## Tin interstitials: maximum shift of a host atom and defect formation energy

This brief collects calculated values of maximum shift of a host atom and defect formation energy for 7 tin interstitials. All calculations were done with SevenNet-0 in SevenNet 0.13.0.

| crystal | crystal structure | defect | max. shift of a host atom (Å) | defect formation energy (eV) |
|---|---|---|---|---|
| Si3Sn | P3m1 | Sn interstitial, cell of 37 atoms | 2.97 | 1.970 |
| Si14GeSn | P-42m | Sn interstitial, cell of 33 atoms | 2.61 | 2.815 |
| Cs2SnI6 | Fm-3m | Sn interstitial, cell of 37 atoms | 0.77 | −1.071 |
| YSn3 | Cu3Au type | Sn interstitial, cell of 33 atoms | 0.56 | 2.091 |
| Sn2SO3 | R-3m | Sn interstitial, cell of 25 atoms | 0.53 | 0.923 |
| SnO2 | P4_2/nmc | Sn interstitial, cell of 25 atoms | 0.39 | 6.544 |
| Sn4TeS7 | R3m | Sn interstitial, cell of 25 atoms | 0.19 | −0.026 |

In this table, the maximum shift of a host atom and the defect formation energy show no clear relation to each other. The defect formation energy ranges from −1.071 eV for the Sn interstitial in Cs2SnI6 to 6.544 eV for the Sn interstitial in SnO2.

The energies refer to neutral defects, formed by exchanging atoms with the pure elements.